**Densities of states near the Fermi level of crystals of three elements**

I ran PBE+D3(BJ) calculations in VASP 6.6.1 for 9 crystals of three elements and collected their densities of states near the Fermi level in the table below. Before these calculations, all structures had been relaxed with PBE. Unlike the calculated columns, the mean atomic mass needs nothing beyond the formula.

| crystal | structure | mean atomic mass (u) | DOS within 0.2 eV of the Fermi level (states/eV per atom) |
|---|---|---|---|
| Si3GeC2 | Imm2 | 30.15 | 0.134 |
| NaAlGe | P4/nmm | 40.87 | 0.146 |
| SiGe2C | P3m1 | 46.34 | 0.151 |
| CaBe2Ge2 | P4/nmm | 40.67 | 0.171 |
| ZnAg6Si | Pmm2 | 92.59 | 0.253 |
| Zn4SbAs | P4mm | 76.37 | 0.351 |
| Ag4SbAs | P4mm | 104.69 | 0.419 |
| SrInBi | P6_3/mmc | 137.14 | 0.488 |
| AgSnF6 | P-1 | 42.57 | 0.602 |

AgSnF6 has the highest density of states near the Fermi level in the table, at 0.602 states/eV per atom, and Si3GeC2 the lowest density of states near the Fermi level, at 0.134 states/eV per atom. I see a tendency for the density of states near the Fermi level to follow the mean atomic mass: where the mean atomic mass is higher, the density of states near the Fermi level is mostly higher too. One exception is ZnAg6Si: its mean atomic mass is higher than that of AgSnF6 (92.59 u against 42.57 u), yet its density of states near the Fermi level is lower (0.253 states/eV per atom against 0.602 states/eV per atom). The 4 crystals that contain germanium have a mean density of states near the Fermi level of 0.150 states/eV per atom. For the others the mean is 0.423 states/eV per atom.